# Computed lattice parameter a, formation energy and band gap in crystals of space group Pmm2 that contain selenium

For this exercise I calculated the lattice parameter a, formation energy and band gap of 9 crystals of space group Pmm2 that contain selenium with PBE, running the unnamed code, and collected the results in the table below. The formula alone fixes the mean atomic mass, so this column does not depend on the calculations.

```json
[
  {"crystal": "Hf3TiSe8", "a (Å)": 3.7270, "mean atomic mass (u)": 101.3, "formation energy (eV/atom)": -1.15, "band gap (eV)": 0.3},
  {"crystal": "Zr3HfSe8", "a (Å)": 4.6401, "mean atomic mass (u)": 90.3, "formation energy (eV/atom)": -1.07, "band gap (eV)": 0.4},
  {"crystal": "Zr2HfGeSe8", "a (Å)": 3.7299, "mean atomic mass (u)": 88.8, "formation energy (eV/atom)": -0.92, "band gap (eV)": 0.0},
  {"crystal": "MgZn2Se3", "a (Å)": 4.1114, "mean atomic mass (u)": 65.3, "formation energy (eV/atom)": -0.88, "band gap (eV)": 1.5},
  {"crystal": "Mg2CdHgSe4", "a (Å)": 4.3396, "mean atomic mass (u)": 84.7, "formation energy (eV/atom)": -0.83, "band gap (eV)": 0.9},
  {"crystal": "ZnCd3Se2S2", "a (Å)": 4.1727, "mean atomic mass (u)": 78.1, "formation energy (eV/atom)": -0.66, "band gap (eV)": 0.8},
  {"crystal": "ZnCd3Se4", "a (Å)": 4.2853, "mean atomic mass (u)": 89.8, "formation energy (eV/atom)": -0.64, "band gap (eV)": 0.6},
  {"crystal": "Zn2Cd2TeSe3", "a (Å)": 4.2679, "mean atomic mass (u)": 90.0, "formation energy (eV/atom)": -0.59, "band gap (eV)": 0.4},
  {"crystal": "TiSnPb2Se6", "a (Å)": 4.6556, "mean atomic mass (u)": 105.5, "formation energy (eV/atom)": -0.51, "band gap (eV)": 0.0}
]
```

In most cases, the crystals whose band gap is larger are those whose mean atomic mass is lower. Among the exceptions I count Zr3HfSe8 and Zr2HfGeSe8. Here the crystal with the larger band gap, Zr3HfSe8 (0.4 eV against 0.0 eV), has the higher mean atomic mass (90.3 u against 88.8 u). The 4 crystals that contain zinc have a mean band gap of 0.8 eV. For the others the mean is 0.3 eV.